Maximum atomic spin moments for crystals that contain chromium, as calculated

For 9 crystals that contain chromium, the table gives the maximum atomic spin moments. These are calculated values, obtained with PBEsol in FLEUR. We did not relax the structures with the same method: that step had already been done with PBE. Unlike the other columns, the mean atomic mass needs no calculation of this kind, since the formula alone fixes it.

| crystal | structure | mean atomic mass (u) | max. spin moment of an atom (μB) |
|---|---|---|---|
| TiCr2Ge6 | C222 | 65.3 | 1.1 |
| CrFe | CsCl type | 53.9 | 1.4 |
| LaCrGe3 | P6_3/mmc | 81.8 | 1.5 |
| Ti2CrN3 | Immm | 31.6 | 2.0 |
| CrN | I4/mmm | 33.0 | 2.1 |
| Cr2Te3 | R-3 | 97.4 | 3.2 |
| TiCrTe2 | P-3m1 | 88.8 | 3.3 |
| Eu2MnCrSb4 | Imm2 | 112.2 | 6.7 |
| Eu2MnCrBi4 | Imm2 | 155.8 | 6.7 |

As a rule of thumb, a larger maximum atomic spin moment goes with a higher mean atomic mass in this table, with some exceptions. Ti2CrN3 and TiCr2Ge6 go against this. Although Ti2CrN3 has the larger maximum atomic spin moment of the two (2.0 μB and 1.1 μB), its mean atomic mass of 31.6 u is lower than the 65.3 u of TiCr2Ge6.